Table of longitudinal speed of sound, elastic constant C13 and transverse speed of sound for crystals that contain titanium

The table below lists the calculated longitudinal speed of sound, elastic constant C13 and transverse speed of sound of 20 crystals that contain titanium, obtained with PET-OMat-S in UPET.

\begin{tabular}{lrrrr}
\hline
crystal & structure & longitudinal speed of sound (km/s) & C13 (GPa) & transverse speed of sound (km/s) \\
\hline
ZrTiNb2N4 & R3m & 7.556 & 218.73 & 4.0 \\
TiCoRuW & P4mm & 5.249 & 191.97 & 2.7 \\
ZrHf2Ti2N5 & R3m & 6.911 & 172.96 & 3.9 \\
TiCr4C5 & R-3m & 9.049 & 167.89 & 5.3 \\
HfTi2CN2 & P3m1 & 7.560 & 150.62 & 4.5 \\
TiMo8 & I4/mmm & 6.170 & 146.42 & 3.2 \\
Ti2CuIr & P4/mmm & 4.944 & 141.94 & 2.4 \\
TiAl2Ru3 & P-3m1 & 6.309 & 135.36 & 3.4 \\
TiTaNbC3 & I4mm & 7.589 & 130.13 & 4.4 \\
TiTaNb2Ni8 & R3m & 5.729 & 130.05 & 3.0 \\
TiTaAlRu & P4mm & 5.104 & 129.64 & 2.6 \\
TiTaC2 & P4/mmm & 7.370 & 123.49 & 4.4 \\
TiCo6W & P-6m2 & 5.931 & 120.32 & 3.3 \\
Ti6CrGeC4 & P-6m2 & 7.985 & 114.17 & 4.5 \\
Ti4AlCoN2 & P-6m2 & 7.413 & 104.20 & 4.1 \\
KScTi2O6 & P4/mmm & 8.149 & 102.47 & 4.1 \\
Sr2TiNbO6 & P4/mmm & 7.420 & 92.11 & 4.2 \\
TiAlMoC & P-3m1 & 7.455 & 88.10 & 4.5 \\
Mg2TiGeO6 & R3 & 7.971 & 85.97 & 4.4 \\
SrTiBePb2 & P4/nmm & 3.257 & 32.97 & 1.7 \\
\hline
\end{tabular}

Comparing transverse speed of sound with elastic constant C13 row by row, no consistent pattern appears. At the top of the range stands ZrTiNb2N4, with an elastic constant C13 of 218.73 GPa. At the bottom stands SrTiBePb2, with 32.97 GPa.